The following 8 crystals of three elements are listed with their volume per atom and maximum atomic spin moment, as calculated in VASP 6.6.1 with PBEsol.

```
crystal                volume per atom (Å³)  max. spin moment of an atom (μB)
Fe2PbO4 (Ama2)                        15.42                               3.9
Co3Ni3N2 (P321)                        9.32                               0.6
VInO3 (R3c)                           11.07                               1.8
Fe6Ge2C (P-62m)                       10.76                               2.2
Co4PdPt5 (P4/m)                       13.50                               1.9
HfCoSi (half-Heusler)                 15.58                               0.4
FeNi2Pt12 (I4/m)                      14.28                               3.1
VPtSi (Pnma)                          13.83                               0.8
```

Sorting by volume per atom gives no clear pattern in maximum atomic spin moment. Maximum atomic spin moment: maximum 3.9 μB (Fe2PbO4), minimum 0.4 μB (HfCoSi). Although Fe2PbO4 and HfCoSi are nearly equal in volume per atom, at 15.42 Å³ and 15.58 Å³, their maximum atomic spin moment differs clearly, at 3.9 μB and 0.4 μB.